# Results for point defects in crystals that contain germanium: outward shift of the neighbours, maximum shift of a host atom and gap between filled and empty levels

The table lists the outward shift of the neighbours, maximum shift of a host atom and gap between filled and empty levels of 8 point defects in crystals that contain germanium, calculated with PBEsol in VASP 6.6.1.

| crystal | crystal structure | defect | mean outward shift of neighbours (Å) | max. shift of a host atom (Å) | gap between filled and empty levels (eV) |
|---|---|---|---|---|---|
| Si3Ge3N8 | R3 | Ge-on-Si antisite, cell of 28 atoms | 0.090 | 0.097 | 2.948 |
| SiGe5N8 | Pm | Si-on-Ge antisite (site 2 of 5), cell of 28 atoms | -0.080 | 0.088 | 2.569 |
| Si9Ge | R3m | Si-on-Ge antisite, cell of 40 atoms | -0.030 | 0.037 | 0.447 |
| SiGeN2O | Cm | Ge vacancy, −2.25% biaxial strain in the (100) plane, cell of 29 atoms | 0.090 | 0.428 | 0.130 |
| Mg2TiGeO6 | R3 | Mg vacancy (site 2 of 2), cell of 39 atoms | 0.134 | 0.190 | 0.095 |
| SiGeSn2 | R3m | Sn-on-Si antisite, cell of 28 atoms | 0.164 | 0.169 | 0.017 |
| Si5Ge6Sn | Pmm2 | Si vacancy (site 1 of 3), cell of 23 atoms | -0.346 | 0.759 | 0.000 |
| Ge2SiN4 | P2_1/m | Si vacancy, cell of 27 atoms | 0.060 | 0.217 | 0.000 |

The mean gap between filled and empty levels is 1.412 eV among the 4 crystals that contain nitrogen and 0.140 eV among the others. Where the gap between filled and empty levels is larger, the maximum shift of a host atom is usually smaller. The tendency does not hold for the Ge-on-Si antisite in Si3Ge3N8 and the Si-on-Ge antisite in Si9Ge. With 2.948 eV against 0.447 eV, the Ge-on-Si antisite in Si3Ge3N8 leads in gap between filled and empty levels, while its maximum shift of a host atom of 0.097 Å is larger than the 0.037 Å of the Si-on-Ge antisite in Si9Ge.